Listed below are 10 crystals that contain germanium with their effective electron mass, maximum zone-centre phonon frequency without LO shift and minimum optical phonon frequency, calculated in Quantum ESPRESSO at the PBE level.

\begin{tabular}{lrrrr}
\hline
crystal & structure & electron mass (mₑ) & max. phonon at Γ, no LO shift (cm⁻¹) & min. optical phonon at Γ (cm⁻¹) \\
\hline
Rb2GeF6 & P-3m1 & 0.7 & 550.5 & 53.61 \\
TiPtGe & half-Heusler & 0.6 & 236.0 & 190.07 \\
GePbCl4 & R-3m & 0.5 & 181.0 & -108.58 \\
SiGeO4 & F-43m & 0.5 & 1124.7 & -130.56 \\
GeO2 & P3\_221 & 0.4 & 887.3 & 109.92 \\
Si3GeO8 & Cmmm & 0.4 & 877.1 & 203.50 \\
CsGeCl3 & R3m & 0.4 & 228.4 & 27.46 \\
SiGe3O8 & Cmmm & 0.3 & 817.4 & 168.32 \\
CsGeBr3 & R3m & 0.3 & 174.0 & 19.19 \\
SiGe5N8 & I-4 & 0.2 & 844.2 & 153.98 \\
\hline
\end{tabular}

Within this table, knowing the minimum optical phonon frequency of a crystal does not indicate its effective electron mass. Splitting the table gives 4 crystals that contain silicon, with a mean effective electron mass of 0.3 mₑ. The other crystals average 0.5 mₑ. The effective electron mass is largest for Rb2GeF6, at 0.7 mₑ, and smallest for SiGe5N8, at 0.2 mₑ.

Imaginary phonon frequencies are reported in the table as negative values. Where they occur, the structure is not stable in this form.